Defect formation energy, maximum shift of a host atom and outward shift of the neighbours for a set of point defects in crystals that contain germanium

The table below lists the defect formation energy, maximum shift of a host atom and outward shift of the neighbours of 17 point defects in crystals that contain germanium, calculated with PET-OMat-S in UPET 0.3.1.

| crystal | crystal structure | defect | defect formation energy (eV) | max. shift of a host atom (Å) | mean outward shift of neighbours (Å) |
|---|---|---|---|---|---|
| Si4GeC3 | P-43m | Si-on-C antisite, cell of 32 atoms | 0.70 | 0.3 | 0.31 |
| CsGeI3 | R3m | Ge vacancy, cell of 44 atoms | 1.02 | 0.3 | 0.28 |
| Si11Ge2Sn3 | R3m | Sn-on-Si antisite (site 11 of 11), cell of 48 atoms | 0.02 | 0.2 | 0.17 |
| BaLiAgGeSe4 | I-4 | Se-on-Ge antisite, cell of 32 atoms | 2.19 | 0.2 | 0.15 |
| Si2Ge3SnN8 | Pm | Sn-on-Ge antisite (site 3 of 3), cell of 28 atoms | 1.42 | 0.2 | 0.15 |
| Ge2Sn | P-3m1 | Sn-on-Ge antisite (next to 4 Ge), cell of 24 atoms | -0.17 | 0.1 | 0.11 |
| Si4GeSnN8 | Pm | N vacancy (site 3 of 8), cell of 27 atoms | 2.53 | 0.5 | 0.04 |
| NaLiAu2Ge2 | Imm2 | Au vacancy, cell of 23 atoms | 1.18 | 0.2 | 0.03 |
| ScZrGa2Ge2 | Amm2 | Sc-on-Ge antisite (next to 4 Ga, 2 Ge, 4 Sc and 2 Zr), cell of 36 atoms | 0.15 | 0.2 | 0.00 |
| Si2GeC3 | P3m1 | C vacancy (next to 3 Ge and 1 Si), cell of 23 atoms | 2.05 | 0.1 | -0.02 |
| Nb3Ge | Pm-3n | Ge vacancy, cell of 31 atoms | 3.02 | 0.0 | -0.02 |
| Pd5GeSn | P4/mmm | Sn vacancy, cell of 27 atoms | 3.03 | 0.0 | -0.02 |
| W2Mo2Si5Ge3 | Pm | Ge vacancy (next to 2 Ge, 1 Mo, 3 Si and 4 W), cell of 23 atoms | 1.41 | 0.2 | -0.04 |
| Ge2SiN4 | P2_1/m | N vacancy (site 2 of 4), cell of 27 atoms | 3.82 | 0.2 | -0.05 |
| Si6Ge3Sn | R3m | Si vacancy (site 4 of 6), cell of 29 atoms | 2.81 | 0.3 | -0.19 |
| Si14GePb | P-42m | Si vacancy (site 3 of 5), cell of 31 atoms | 2.72 | 0.5 | -0.31 |
| SiGe2 | Pmn2_1 | Ge vacancy (next to 4 Si), cell of 23 atoms | 2.62 | 2.2 | -0.62 |

Where the defect formation energy is higher, the outward shift of the neighbours is mostly smaller. For the Se-on-Ge antisite in BaLiAgGeSe4 (defect formation energy 2.19 eV, outward shift of the neighbours 0.15 Å) and the Sc-on-Ge antisite in ScZrGa2Ge2 (defect formation energy 0.15 eV, outward shift of the neighbours 0.00 Å), the tendency fails: the higher defect formation energy belongs to the Se-on-Ge antisite in BaLiAgGeSe4, yet its outward shift of the neighbours is larger.